We calculated the ionisation energy, mean nearest-neighbour distance, electron affinity and energy above the bulk of 17 single layers that contain sulfur at the r2SCAN+rVV10 level with VASP. The values are listed in the table below.

```
crystal   ionisation energy (eV)  mean nearest-neighbour distance (Å)  electron affinity (eV)  energy above the bulk (J/m²)
GeSnSeS                     4.94                                2.512                   3.771                           0.4
W2Te3S                      4.95                                2.562                   3.731                           0.3
CoC2S2N2                    5.15                                1.400                   4.935                           0.3
GeS                         5.31                                2.405                   3.357                           0.5
Ge2Sb2S5                    5.52                                2.670                   4.778                           0.3
MnPS3                       5.72                                2.143                   4.847                           0.3
Sb4Se3S3                    5.72                                2.736                   4.941                           0.3
PdS2                        5.73                                2.165                   4.310                           0.4
GeSnS3                      5.86                                2.289                   3.632                           0.3
WS2                         5.94                                2.405                   3.949                           0.4
CrPS4                       6.13                                2.099                   4.703                           0.3
Sc2Ge2S5                    6.15                                2.589                   5.037                           0.3
Ti3SnS8                     6.43                                2.448                   6.332                           0.3
Hf2TiS6                     6.52                                2.466                   5.477                           0.3
Bi2S3                       6.66                                2.775                   5.247                           0.3
ZrS2                        6.79                                2.567                   5.262                           0.3
SnS2                        7.10                                2.568                   5.152                           0.3
```

The values of electron affinity span the interval between 3.357 eV, for GeS, and 6.332 eV, for Ti3SnS8. On the whole, the electron affinity tends to be larger where the ionisation energy is higher. GeSnS3 and CoC2S2N2 depart from this trend: GeSnS3 has the higher ionisation energy (5.86 eV against 5.15 eV), yet its electron affinity is smaller (3.632 eV against 4.935 eV). Averaged over the 5 crystals that contain germanium, the electron affinity is 4.115 eV. For the other crystals the average is 4.907 eV.